### Calculated volume per atom and density of crystals that contain platinum

The data set covers 8 crystals that contain platinum. Their volume per atom and density are computed values, from PBE+D3(BJ) calculations run in GPAW. Please note that the mean atomic mass is fixed by the formula alone and is not one of the calculated quantities.

| crystal | structure | mean atomic mass (u) | volume per atom (Å³) | density (g/cm³) |
|---|---|---|---|---|
| NbPtSe2S2 | P2/m | 85.0 | 20.37 | 6.9 |
| PtSn2Se6 | P-3m1 | 100.7 | 23.45 | 7.1 |
| PtSn2Te3SeS2 | P3m1 | 106.5 | 24.38 | 7.3 |
| NbPt3Se2S6 | P2/m | 85.7 | 18.71 | 7.6 |
| PtSnSe4 | C2/c | 104.9 | 22.70 | 7.7 |
| NbPt3Se8 | P2/m | 109.2 | 20.78 | 8.7 |
| HfPt2Se6 | P-3m1 | 115.8 | 21.52 | 8.9 |
| Pt5Se7S3 | Cm | 108.3 | 19.08 | 9.4 |

There is a broad tendency for a higher density to go with a higher mean atomic mass. One counter-example is NbPt3Se2S6, whose density of 7.6 g/cm³ is higher than the 7.1 g/cm³ of PtSn2Se6. Even so, its mean atomic mass is lower, at 85.7 u compared with 100.7 u. PtSn2Se6 is less dense than NbPt3Se2S6 although its atoms are heavier, because they take up more room: 23.45 Å³ per atom against 18.71 Å³.